Crystals that contain nitrogen: shear modulus, elastic constant C33, formation energy and Debye temperature

Values of shear modulus, elastic constant C33, formation energy and Debye temperature for 13 crystals that contain nitrogen follow. They were calculated with PET-OMAD-S in UPET 0.3.1.

| crystal | shear modulus (GPa) | C33 (GPa) | formation energy (eV/atom) | elastic Debye temperature (K) |
|---|---|---|---|---|
| InAlN2 (P4/nmm) | 125.48 | 313.52 | -0.443 | 652.67 |
| AlIn4N5 (R3m) | 55.07 | 270.50 | -0.234 | 402.29 |
| GaIn4As3N8 (P3m1) | 25.57 | 194.49 | 0.280 | 280.73 |
| ZrNb2MoN4 (P-6m2) | 148.79 | 487.55 | -1.233 | 635.04 |
| Sc4GaN5 (R-3m) | 120.26 | 401.26 | -1.706 | 738.89 |
| AlGa5N6 (P3m1) | 103.80 | 365.87 | -0.756 | 632.97 |
| HfMoN2 (P4/mmm) | 136.88 | 657.21 | -1.107 | 515.50 |
| Al4As2PN (R3m) | 29.66 | 183.86 | -0.444 | 375.12 |
| ZrHfN2 (P4/mmm) | 145.55 | 564.78 | -1.955 | 539.94 |
| CdCN2 (I-42d) | 11.03 | 149.89 | 0.077 | 224.56 |
| Ta2WN3 (P-6) | 164.23 | 638.52 | -0.969 | 497.33 |
| HfTaV2N4 (P3m1) | 155.68 | 559.04 | -1.367 | 582.28 |
| YSc2BN4 (I4/mmm) | 76.37 | 647.54 | -1.104 | 608.85 |

Where the shear modulus is higher, the formation energy is mostly lower. Ta2WN3 is an exception: its shear modulus is higher than that of Sc4GaN5 (164.23 GPa against 120.26 GPa), yet its formation energy is higher (-0.969 eV/atom against -1.706 eV/atom).

Another exception: InAlN2 exceeds YSc2BN4 in shear modulus (125.48 GPa against 76.37 GPa), while its formation energy of -0.443 eV/atom is higher than the -1.104 eV/atom of YSc2BN4. Of all entries, GaIn4As3N8 has the highest formation energy and ZrHfN2 the lowest formation energy, at 0.280 eV/atom and -1.955 eV/atom.